This table collects calculated volume per atom and density for 9 crystals of space group I4mm that contain phosphorus. The calculations used r2SCAN and were carried out in VASP. No calculation is needed for the mean atomic mass, which is fixed by the formula.

```
crystal     mean atomic mass (u)  volume per atom (Å³)  density (g/cm³)
SrPt2BiP                   143.5                  22.2           10.714
Sr4Bi3Sb4P                 124.6                  34.7            5.965
Ba4BiPO                    115.0                  35.1            5.437
SrPd2BiP                   108.1                  21.9            8.188
Sr4BiSb4P3                  95.0                  31.1            5.077
LaPd2AsP                    91.5                  18.6            8.150
Ru8Ge2BP                    83.0                  13.7           10.091
AlIn6As2P5                  72.9                  21.2            5.716
BaFe2AsP                    71.0                  18.6            6.340
```

Ranked by mean atomic mass, the crystals largely follow the same ranking in volume per atom, but the match is not exact. SrPt2BiP is an exception to this: its mean atomic mass is higher than that of Ba4BiPO (143.5 u against 115.0 u), yet its volume per atom is smaller (22.2 Å³ against 35.1 Å³). Averaged over the 5 crystals that contain bismuth, the volume per atom is 29.0 Å³. For the rest of the table the mean is 18.0 Å³. At 35.1 Å³, the volume per atom of Ba4BiPO is the largest in the set. The volume per atom of Ru8Ge2BP, 13.7 Å³, is the smallest.